The mean nearest-neighbour distance and minimum direct gap of sheets that contain sulfur

Using the unnamed code with r2SCAN+D3(BJ)-ATM, the mean nearest-neighbour distance and minimum direct gap were calculated for 9 sheets that contain sulfur, and the table below gives the values.

```json
[
  {"crystal": "V2Pd3S8", "form": "single layer", "mean nearest-neighbour distance (Å)": 2.17, "minimum direct gap (eV)": 2.00},
  {"crystal": "WS2", "form": "3 layers", "mean nearest-neighbour distance (Å)": 2.41, "minimum direct gap (eV)": 1.86},
  {"crystal": "MoS2", "form": "single layer", "mean nearest-neighbour distance (Å)": 2.40, "minimum direct gap (eV)": 1.80},
  {"crystal": "WSeS", "form": "4 layers", "mean nearest-neighbour distance (Å)": 2.45, "minimum direct gap (eV)": 1.66},
  {"crystal": "ZrS3", "form": "2 layers", "mean nearest-neighbour distance (Å)": 2.34, "minimum direct gap (eV)": 1.52},
  {"crystal": "NbReMoS6", "form": "single layer", "mean nearest-neighbour distance (Å)": 2.40, "minimum direct gap (eV)": 1.38},
  {"crystal": "Sn4Se5S3", "form": "single layer", "mean nearest-neighbour distance (Å)": 2.63, "minimum direct gap (eV)": 1.23},
  {"crystal": "Sn2SeS3", "form": "4 layers", "mean nearest-neighbour distance (Å)": 2.59, "minimum direct gap (eV)": 1.13},
  {"crystal": "BiSbS3", "form": "2 layers", "mean nearest-neighbour distance (Å)": 2.60, "minimum direct gap (eV)": 1.11}
]
```

On the whole, a larger minimum direct gap goes with a smaller mean nearest-neighbour distance in this table. An exception to the tendency is found in WS2 and ZrS3, where the minimum direct gap is larger for WS2 (1.86 eV versus 1.52 eV) while the mean nearest-neighbour distance of WS2 is larger (2.41 Å versus 2.34 Å).